### Table of formation energy, band gap and density of states near the Fermi level for crystals that contain bromine

Listed here are formation energy, band gap and density of states near the Fermi level for 6 crystals that contain bromine. The values were obtained from calculations with PBEsol in VASP. The band gaps from PBEsol are usually smaller than the measured values. Calculations of this kind leave open whether all of these crystals can be made, and some of them exist only on paper.

| crystal | structure | formation energy (eV/atom) | band gap (eV) | DOS within 0.2 eV of the Fermi level (states/eV per atom) |
|---|---|---|---|---|
| K2Br3 | R-3c | -1.293 | 0.0 | 1.061 |
| Cs2AgSbBr6 | P4/mmm | -1.177 | 0.0 | 0.137 |
| K2OsBr2Cl4 | Imm2 | -1.135 | 0.0 | 0.539 |
| Li3WBr6 | Fm-3m | -0.829 | 0.0 | 0.859 |
| ZnCoAsBr | R3m | -0.100 | 0.0 | 0.355 |
| Fe2AsBr | P-6m2 | 0.070 | 0.0 | 0.924 |

The formation energy is highest for Fe2AsBr and lowest for K2Br3, with values of 0.070 eV/atom and -1.293 eV/atom respectively. In these data, the density of states near the Fermi level gives no clear indication of the formation energy.